Calculations with PBEsol in the unnamed code give the band gap and lattice parameter b shown here. The set holds 13 crystals of space group P-1 that contain arsenic. The calculations do not give the mean atomic mass. It follows directly from the formula.

| crystal | band gap (eV) | mean atomic mass (u) | b (Å) |
|---|---|---|---|
| RuAs4 | 0.37 | 80.15 | 7.56 |
| Y2Sc4As3Te3 | 0.00 | 80.43 | 6.94 |
| Zn2AsHO5 | 2.45 | 31.85 | 5.80 |
| CsKAs2F12 | 5.41 | 34.36 | 5.08 |
| CuPbAsO4 | 1.88 | 58.52 | 5.80 |
| Al3GaAs2P2 | 0.38 | 45.31 | 7.86 |
| AlGa3As2P2 | 0.38 | 55.99 | 7.84 |
| Zn2CuAs2O8 | 0.64 | 36.32 | 5.31 |
| RbKAs2F12 | 5.34 | 31.40 | 5.00 |
| LuAgAs4O12 | 0.59 | 43.03 | 6.56 |
| NbAsO4 | 2.30 | 38.64 | 7.56 |
| Cu5As2O10 | 0.00 | 36.92 | 6.21 |
| KTlAs2F12 | 4.71 | 38.83 | 5.00 |

Of the crystals listed, 3 contain fluorine. On average their band gap is 5.15 eV, against 0.90 eV for the rest. As a rule, a larger lattice parameter b goes with a smaller band gap. Some crystals may not follow it. Not every crystal fits. NbAsO4 has a larger lattice parameter b than Cu5As2O10 (7.56 Å against 6.21 Å), but a larger band gap (2.30 eV against 0.00 eV).